Calculated ionisation energy, electron affinity, mean nearest-neighbour distance and minimum direct gap of films that contain yttrium

The table lists the calculated ionisation energy, electron affinity, mean nearest-neighbour distance and minimum direct gap of 9 films that contain yttrium. All values were obtained with r2SCAN+D3(BJ)-ATM in the unnamed plane-wave code.

```
crystal        crystal structure                    film  ionisation energy (eV)  electron affinity (eV)  mean nearest-neighbour distance (Å)  minimum direct gap (eV)
YSc2N3(001)                 Cmcm                  11.7 Å                     3.4                     2.9                                 2.21                     0.50
Y2ScInN4(010)               C2/m                   8.4 Å                     3.5                     2.9                                 2.22                     0.65
YScInN3(010)                Imm2                   4.7 Å                     3.9                     2.1                                 2.25                     1.97
LaYO3(11-20)               P-3m1                   5.6 Å                     4.0                     1.1                                 2.23                     2.99
YSc4AlN6(110)                  –  9 Å, Al at the surface                     4.1                     3.4                                 2.11                     0.68
YSc4InN6(110)                  –  9 Å, In at the surface                     4.2                     3.4                                 2.23                     0.87
Y2O3(11-20)                P-3m1                   9.2 Å                     4.3                     1.2                                 2.20                     3.20
YSc4GaN6(110)                  –  9 Å, Ga at the surface                     4.4                     3.6                                 2.16                     0.78
YNbO4(010)                  C2/c                   5.5 Å                     7.4                     2.8                                 1.91                     4.58
```

The minimum direct gaps and ionisation energies in the table are broadly correlated: crystals with a larger minimum direct gap mostly show a higher ionisation energy. An exception to this trend is LaYO3(11-20): its minimum direct gap is larger than that of YSc4GaN6(110) (2.99 eV vs 0.78 eV), yet its ionisation energy is lower (4.0 eV vs 4.4 eV). Among the crystals in the table, 3 contain oxygen. Their mean minimum direct gap is 3.59 eV, while that of the others is 0.91 eV. With 4.58 eV, YNbO4(010) has the largest minimum direct gap of all crystals in the table, whereas the minimum direct gap of YSc2N3(001) is smallest, at 0.50 eV.